**Crystals with the rock-salt structure: elastic constant C44, elastic constant C12 and longitudinal speed of sound**

For 8 crystals with the rock-salt structure, I give the elastic constant C44, elastic constant C12 and longitudinal speed of sound below. These are calculated values, obtained with optPBE-vdW as implemented in VASP.

| crystal | C44 (GPa) | C12 (GPa) | longitudinal speed of sound (km/s) |
|---|---|---|---|
| MgO | 146.31 | 89.66 | 9.58 |
| CdO | 46.18 | 95.76 | 4.92 |
| TiN | 161.01 | 126.98 | 9.86 |
| CaO | 74.40 | 54.98 | 7.99 |
| SrO | 53.37 | 44.98 | 5.80 |
| BaO | 34.75 | 44.59 | 4.52 |
| PbO | 31.26 | 53.17 | 3.71 |
| VN | 125.98 | 158.19 | 9.26 |

The order by longitudinal speed of sound and the order by elastic constant C44 are identical for every crystal in the table. Down the group, the longitudinal speed of sound drops step by step: MgO 9.58 km/s, CaO 7.99 km/s, SrO 5.80 km/s, BaO 4.52 km/s. The longitudinal speed of sound is highest for TiN and lowest for PbO, at 9.86 km/s and 3.71 km/s respectively.